We have now calculated the net spin moment per atom and band gap on the k-point mesh for 10 crystals of space group Cm that contain oxygen, using r2SCAN in VASP, and the results are collected in the table. The crystal structures were relaxed beforehand with PBE+U. Gaps under 0.1 eV are given as zero. Unlike the other columns, the mean atomic mass comes straight from the formula rather than from the calculations.

```
crystal       net moment per atom (μB)  mean atomic mass (u)  gap on the k-point mesh (eV)
Sr5CoSn3O12                      0.143                    50                           1.3
VCo2AsO7                         0.000                    32                           1.2
V2WO8                            0.000                    38                           1.2
Li8Co2Cu3O10                     0.044                    23                           1.0
Sr3CaCo2O6                       0.000                    43                           0.9
Rb5KCo2O5                        0.000                    51                           0.9
Cs3RbCr2O5                       0.545                    61                           0.5
ZnCo7O8                          0.188                    38                           0.4
MgZnFe10O16                      0.000                    32                           0.0
Nb2MnO7                          0.093                    35                           0.0
```

The net spin moment per atom and the band gap on the k-point mesh don't seem to be connected in any clear way here.